**Effective hole mass, effective electron mass and density for a set of crystals that contain oxygen**

The effective hole mass, effective electron mass and density listed here for 8 crystals that contain oxygen are calculated values. We obtained them with AM05+U in VASP.

| crystal | structure | hole mass (mₑ) | electron mass (mₑ) | density (g/cm³) |
|---|---|---|---|---|
| ScGaCu2O4 | P-3m1 | 3.024 | 0.448 | 5.4 |
| BaSrMnSnO6 | P3m1 | 2.053 | 1.878 | 5.5 |
| Sr2MnSnO6 | P-3m1 | 1.787 | 1.478 | 5.2 |
| Mg2ZnO3 | P-3m1 | 1.139 | 0.314 | 4.8 |
| BaSr3O4 | Pm-3m | 0.857 | 0.508 | 5.3 |
| Sr3CaO4 | Pm-3m | 0.844 | 0.525 | 4.7 |
| MgZnO2 | P4/mmm | 0.798 | 0.258 | 5.5 |
| Sr3PbO4 | Pm-3m | 0.170 | 0.325 | 6.5 |

In this table the effective electron mass and the density show no clear relation. The highest density here is that of Sr3PbO4, 6.5 g/cm³, and the lowest is that of Sr3CaO4, 4.7 g/cm³.